The Poisson's ratio and Debye temperature reported here for 10 crystals of space group P4/mmm are calculated values. I obtained them with PET-OMAD-S, as implemented in UPET, and list them in the table.

```
crystal  Poisson's ratio  elastic Debye temperature (K)
TiVC2              0.225                          875.0
SrAg               0.270                          186.0
MnFe               0.266                          631.2
ZnAgPt2            0.369                          245.5
ZrTiN2             0.262                          710.6
Ag2BrCl            0.418                          143.7
Al4CuRu            0.335                          380.5
MgZnO2             0.261                          678.8
LiZnH2             0.291                          421.6
K4SeS              0.274                          215.7
```

I find the highest Debye temperature for TiVC2 (875.0 K) and the lowest Debye temperature for Ag2BrCl (143.7 K). Crystals with a higher Poisson's ratio tend to have a lower Debye temperature, although the trend is not strict. The trend breaks down for Al4CuRu relative to SrAg. Its Poisson's ratio is higher, at 0.335 against 0.270, but its Debye temperature is higher, at 380.5 K against 186.0 K. With Poisson's ratios of 0.270 and 0.266, SrAg and MnFe are almost alike in this respect. Their Debye temperatures, however, are distinctly different: 186.0 K and 631.2 K. The mean Debye temperature is 191.7 K among the 3 crystals that contain silver and 559.1 K among those that do not.